Survey of crystals that contain platinum: Young's modulus, volume per atom and formation energy

Each of the 13 crystals that contain platinum in the table has its Young's modulus, volume per atom and formation energy from a calculation with SevenNet-0, run in SevenNet.

```
crystal              Young's modulus (GPa)  volume per atom (Å³)  formation energy (eV/atom)
Co2Ni3Pt3 (P4mm)                     126.5                 12.81                      0.0529
Co4PdPt2Ir (P2/c)                    181.3                 13.39                      0.0136
FeNiAuPt (Pmmm)                      132.3                 14.15                     -0.0204
Fe4Ni5Pt (P2/m)                      137.1                 11.71                     -0.0216
Fe2Ni9Pt (Cmmm)                      160.7                 11.34                     -0.0230
Fe2Co3Ni2Pt7 (P4mm)                  168.0                 13.54                     -0.0807
MnFePt6 (P4/mmm)                     125.9                 14.95                     -0.2159
TiAu3Pt5 (Imm2)                       87.5                 16.27                     -0.3123
Zn3Pt3Sn2 (Pm)                        50.4                 18.99                     -0.4379
YFeNiPt3 (P-6m2)                     125.3                 17.02                     -0.5504
NiPt3Si4 (Cmc2_1)                     94.0                 14.66                     -0.6399
PdPt2IrSi4 (Pm)                       58.6                 15.15                     -0.6619
YTaPt2 (Amm2)                         92.8                 19.29                     -0.8572
```

The formation energy and the volume per atom tend to move in opposite directions: a higher formation energy usually comes with a smaller volume per atom. The tendency does not hold for Co4PdPt2Ir and Fe2Ni9Pt. The formation energy of Co4PdPt2Ir is higher (0.0136 eV/atom against -0.0230 eV/atom), but its volume per atom is larger (13.39 Å³ against 11.34 Å³).

Of all entries, Co2Ni3Pt3 shows the highest formation energy and YTaPt2 the lowest formation energy. A mean formation energy of -0.0047 eV/atom holds for the 3 crystals that contain cobalt, against -0.3740 eV/atom for the rest.